**Point defects in crystals that contain antimony: distance to the site's neighbours and maximum gap near the Fermi level**

Let's look at 12 point defects in crystals that contain antimony. We use CP2K 2026.2 with LDA to calculate their distance to the site's neighbours and maximum gap near the Fermi level, and the table sums them up.

| crystal | crystal structure | defect | mean distance to neighbours (Å) | max. gap near the Fermi level (eV) |
|---|---|---|---|---|
| Zr3Ni3Sb4 | I-43d | 6.25% Sn | 2.511 | 0.36 |
| Al5GaSb6 | Cm | 5.56% Te | 2.733 | 0.93 |
| Al5InSb6 | Pm | 8.33% Sn | 2.643 | 0.86 |
| BiSbTe3 | – | 25% Pb, sheet | 3.156 | 0.51 |
| Al2SbAs | R3m | Te-doped, cell of 28 atoms | 2.683 | 0.74 |
| GeSb2Te4 | – | 25% Pb, sheet | 3.132 | 0.59 |
| GeSb2Te2S2 | R3m | Pb-doped, cell of 28 atoms | 2.975 | 0.26 |
| InAlSb2 | R3m | Ge-doped, −1% biaxial strain in the (0001) plane, cell of 28 atoms | 2.675 | 0.25 |
| GeBi3SbTe7 | P3m1 | Se-doped, cell of 36 atoms | 2.877 | 0.23 |
| GeBi2Sb2Te7 | P3m1 | 16.7% Pb | 3.145 | 0.20 |
| ScGe2SbTe5 | P3m1 | 12.5% Tl | 3.088 | 0.27 |
| ScNiSb | half-Heusler | 12.5% Ag | 2.710 | 0.22 |

Knowing the distance to the site's neighbours of a crystal here tells us little about its maximum gap near the Fermi level. Averaging the maximum gap near the Fermi level over the 4 crystals that contain aluminium gives 0.70 eV. Over the remaining crystals it gives 0.33 eV.